# Calculated ionisation energy, band gap and mean nearest-neighbour distance for films that contain oxygen

The table lists ionisation energy, band gap and mean nearest-neighbour distance for 9 films that contain oxygen, calculated with r2SCAN in the unnamed code.

\begin{tabular}{lrrrrr}
\hline
crystal & crystal structure & film & ionisation energy (eV) & band gap (eV) & mean nearest-neighbour distance (Å) \\
\hline
Cu2O(311) & Pn-3m & 3.8 Å & 4.96 & 0.64 & 1.889 \\
ZrSeO(001) & P2\_13 & 8.7 Å & 4.86 & 1.85 & 2.211 \\
ZrTiO4(100) & Pmma & 9.7 Å & 6.69 & 2.63 & 1.941 \\
SiGeO4(100) & Cmmm & 12.3 Å & 8.42 & 3.72 & 1.763 \\
GaBiTeO6(11-20) & P312 & 7.8 Å & 7.31 & 2.46 & 1.924 \\
HfSnO4(100) & Cmmm & 10.2 Å & 7.55 & 1.70 & 2.016 \\
CaRu2O6(11-20) & P-31m & 5.2 Å & 4.78 & 0.29 & 1.866 \\
CdO(001) & P4\_2/mnm & 5.4 Å & 5.58 & 0.74 & 2.141 \\
ScVO4(001) & I4\_1/a & 7.9 Å & 8.14 & 2.76 & 1.786 \\
\hline
\end{tabular}

The largest band gap in the table belongs to SiGeO4(100), at 3.72 eV. At the other end is CaRu2O6(11-20), with 0.29 eV. There is a tendency for the ionisation energy to be higher in crystals whose band gap is larger. An exception appears with ZrSeO(001) (band gap 1.85 eV, ionisation energy 4.86 eV) and CdO(001) (band gap 0.74 eV, ionisation energy 5.58 eV): the crystal with the larger band gap, ZrSeO(001), has the lower ionisation energy.